For 16 crystals that contain ruthenium we calculated the formation energy, density, bulk modulus and shear modulus with MACE-MPA-0, using MACE. The results are collected in the table below.

\begin{tabular}{lrrrrr}
\hline
crystal & structure & formation energy (eV/atom) & density (g/cm³) & bulk modulus (GPa) & shear modulus (GPa) \\
\hline
CoNi2RuSi8 & R-3m & -0.3933 & 5.1 & 168 & 39 \\
KLaTiRuO6 & P4mm & -2.5297 & 5.6 & 172 & 65 \\
BaSrZrRuO6 & Cm & -2.5167 & 6.1 & 125 & 59 \\
Sr2RuSnO6 & C2/m & -2.1053 & 6.1 & 141 & 47 \\
Al5Cu3Ru2 & C2/m & -0.4626 & 6.6 & 156 & 67 \\
MnRuP2 & Pmn2\_1 & -0.6252 & 7.3 & 189 & 104 \\
Ni2Ru2Si3Ge & Pm & -0.4885 & 7.4 & 161 & 87 \\
Zr2RuC & P6\_3/mmc & -0.5082 & 7.8 & 148 & 57 \\
RuMoSiC & P3m1 & -0.0863 & 8.3 & 214 & 84 \\
TaRuSe4 & P2\_1/c & -0.3546 & 8.4 & 135 & 50 \\
Ga2Ru & Fddd & -0.3830 & 9.2 & 162 & 80 \\
Pd2PtRuGe4 & Pm & -0.4254 & 10.2 & 133 & 47 \\
Co2RuMo & P4/mmm & 0.0177 & 10.4 & 250 & 131 \\
CoNiRu2 & P-6m2 & 0.1494 & 10.6 & 251 & 124 \\
Ag3Ru3Mo2 & Amm2 & 0.4140 & 10.8 & 153 & 47 \\
NiRu2 & P-3m1 & 0.1434 & 11.0 & 246 & 133 \\
\hline
\end{tabular}

Of the crystals listed, NiRu2 has the highest shear modulus (133 GPa) and CoNi2RuSi8 has the lowest shear modulus (39 GPa). The table shows a positive tendency between shear modulus and bulk modulus. A higher shear modulus mostly comes with a higher bulk modulus. BaSrZrRuO6 and CoNi2RuSi8 go against this tendency. The shear modulus of BaSrZrRuO6 (59 GPa) is higher than that of CoNi2RuSi8 (39 GPa), yet its bulk modulus (125 GPa) is lower than the bulk modulus of CoNi2RuSi8 (168 GPa).

Keep in mind that these calculations say nothing about whether every crystal listed can actually be made. Some are known only on paper.